**Table of longitudinal speed of sound, Young's modulus, maximum zone-centre phonon frequency without LO shift and formation energy: crystals that contain rhodium**

For 10 crystals that contain rhodium, longitudinal speed of sound, Young's modulus, maximum zone-centre phonon frequency without LO shift and formation energy were calculated with PET-OMat-S, using UPET. The table gives the results.

```
crystal	structure	longitudinal speed of sound (km/s)	Young's modulus (GPa)	max. phonon at Γ, no LO shift (cm⁻¹)	formation energy (eV/atom)
Al6CoRh5	Cmmm	6.318	234.7	393.22	-0.99
Al3Rh2Ru	P4/mmm	6.530	278.1	371.86	-0.97
Al8Ni5Cu2Rh	Cmmm	6.234	171.4	358.11	-0.59
AlRhRuMo	P4mm	6.248	285.7	329.86	-0.47
TaCoRhRu	Pmmm	5.577	321.5	220.64	-0.32
In2Rh	P4/mmm	3.946	91.8	196.13	-0.31
AlAgRhRu	F-43m	5.035	136.1	255.11	-0.04
NiRhRu2	P3m1	5.977	305.6	272.15	0.05
Co3Rh	Cu3Au type	4.895	208.9	219.74	0.05
Cu4AgRh	Cm	4.497	106.0	231.78	0.09
```

- The maximum zone-centre phonon frequency without LO shift ranges from 196.13 cm⁻¹ for In2Rh to 393.22 cm⁻¹ for Al6CoRh5.
- Sorting by longitudinal speed of sound brings out a trend. A higher longitudinal speed of sound generally means a higher maximum zone-centre phonon frequency without LO shift.
- Al3Rh2Ru and Al6CoRh5 go against this. Al3Rh2Ru has the higher longitudinal speed of sound (6.530 km/s against 6.318 km/s), yet its maximum zone-centre phonon frequency without LO shift is lower: 371.86 cm⁻¹ against 393.22 cm⁻¹.
- Averaged over the 5 crystals that contain aluminium, the maximum zone-centre phonon frequency without LO shift comes to 341.63 cm⁻¹. Over the others it comes to 228.09 cm⁻¹.